## Crystals that contain potassium: shear modulus, elastic constant C44 and Debye temperature

The table lists the shear modulus, elastic constant C44 and Debye temperature of 9 crystals that contain potassium. The values were calculated with SevenNet-0+D3(BJ) in SevenNet. The mean atomic mass comes from the formula alone, not from the calculations.

```
crystal,shear modulus (GPa),C44 (GPa),mean atomic mass (u),elastic Debye temperature (K)
KTaO3 (cubic perovskite),116.2,89.4,53.61,578
K2BaMgP2O8 (P-3m1),44.9,37.0,30.70,478
K3NaS2O8 (P-3m1),21.0,17.6,23.74,377
KTaO2 (P6_3/mmc),55.8,44.3,63.01,374
K2NiO2 (I4/mmm),13.4,8.6,33.78,267
K2PdF6 (Fm-3m),10.3,12.1,33.18,228
RbKSn2O3 (R-3m),16.2,9.4,58.57,226
RbKS (P4/nmm),9.9,8.0,52.21,201
KNa4AuSb2 (R-3m),5.8,3.8,71.44,130
```

- Among these crystals, the Debye temperature is highest for KTaO3 and lowest for KNa4AuSb2. The values are 578 K and 130 K.
- The table shows a tendency. The higher the elastic constant C44, the higher the Debye temperature, in most cases.
- The tendency does not hold for KTaO2 and K2BaMgP2O8. The elastic constant C44 of KTaO2 is higher: 44.3 GPa against 37.0 GPa. But its Debye temperature is lower: 374 K against 478 K.